# Worked example with crystals that contain arsenic and their density of states near the Fermi level and mean nearest-neighbour distance

We calculated the density of states near the Fermi level and mean nearest-neighbour distance for 8 crystals that contain arsenic and collected the results in the table below. The method was optB86b-vdW, and the program was VASP 6.6.1.

| crystal | structure | DOS within 0.2 eV of the Fermi level (states/eV per atom) | mean nearest-neighbour distance (Å) |
|---|---|---|---|
| BaZn2As2 | I4/mmm | 0.048 | 2.750 |
| BaPd2As2 | I4/mmm | 0.443 | 2.752 |
| BaAg2As2 | I4/mmm | 0.389 | 2.837 |
| Ni5GeAs | P4/mmm | 0.603 | 2.393 |
| GeSnAs2 | I-42d | 0.289 | 2.589 |
| AlBAs2 | P-3m1 | 0.346 | 2.321 |
| AlNi5As | P4/mmm | 0.215 | 2.384 |
| TaNbAsP | Imm2 | 0.174 | 2.558 |

We looked for a trend between the mean nearest-neighbour distance and the density of states near the Fermi level and did not find one in this table. The mean nearest-neighbour distance was largest for BaAg2As2 at 2.837 Å and smallest for AlBAs2 at 2.321 Å. A close look at BaZn2As2 and BaPd2As2 was useful. Their mean nearest-neighbour distance was almost equal, 2.750 Å and 2.752 Å, yet the density of states near the Fermi level was 0.048 states/eV per atom for BaZn2As2 and 0.443 states/eV per atom for BaPd2As2.